The volume per atom, elastic constant C44 and elastic constant C12 shown here were calculated for 7 crystals of space group I4_1md with MACE at the MACE-MPA-0 level.

| crystal | volume per atom (Å³) | C44 (GPa) | C12 (GPa) |
|---|---|---|---|
| TiMoN | 12.2 | 100 | 163.93 |
| TiSiO4 | 9.3 | 156 | 33.45 |
| NbAs | 17.5 | 94 | 144.81 |
| ScTaO4 | 12.2 | 90 | 25.07 |
| NbN | 11.0 | 158 | 225.61 |
| ReMoB2 | 10.2 | 201 | 278.65 |
| NbP | 15.5 | 98 | 145.95 |

ReMoB2 and ScTaO4 mark the two ends of the range in elastic constant C12, with 278.65 GPa and 25.07 GPa. Most crystals with a higher elastic constant C12 also have a higher elastic constant C44, with some exceptions. Compare NbP and TiSiO4. With 145.95 GPa, the elastic constant C12 of NbP is higher than the 33.45 GPa of TiSiO4, yet its elastic constant C44, 98 GPa, is lower than 156 GPa. The series NbN 225.61 GPa, NbP 145.95 GPa, NbAs 144.81 GPa replaces one element by the one below it in its group, and the elastic constant C12 decreases every time.